## Debye temperature, electron mean free path at 300 K and Poisson's ratio across crystals that contain copper

The table below lists the Debye temperature, electron mean free path at 300 K and Poisson's ratio of 12 crystals that contain copper, all calculated with PBEsol in the unnamed plane-wave code.

```
crystal,structure,elastic Debye temperature (K),electron mean free path at 300 K (nm),Poisson's ratio
CuAu7,Fm-3m,162.7,27.10,0.425
InCuAu2,P4/mmm,178.8,9.03,0.411
CuAgSn,half-Heusler,209.8,15.07,0.384
CuAgSn,R-3m,214.3,14.68,0.375
InCuPd2,P3m1,262.8,11.19,0.369
InCuPd2,I4/mmm,301.0,33.55,0.353
Cu2AgIr,P3m1,317.4,9.68,0.346
AlCuPt2,P3m1,322.6,20.08,0.333
AlCu6Rh,P-6m2,376.2,15.29,0.349
CuPtIrRu,P4mm,411.8,12.00,0.275
Al5Cu,I4/mcm,446.5,10.99,0.306
Al3NiCu2,P-3m1,467.0,20.59,0.314
```

Crystals with a higher Debye temperature mostly have a lower Poisson's ratio, though not in every case. Al3NiCu2 and CuPtIrRu go against it. The Debye temperature of Al3NiCu2 is higher than that of CuPtIrRu (467.0 K and 411.8 K), but the Poisson's ratio of Al3NiCu2 is higher: 0.314 compared with 0.275. At the top end for Poisson's ratio is CuAu7 with 0.425. At the bottom is CuPtIrRu with 0.275. The 4 crystals that contain aluminium have a mean Poisson's ratio of 0.326. The rest come to 0.367.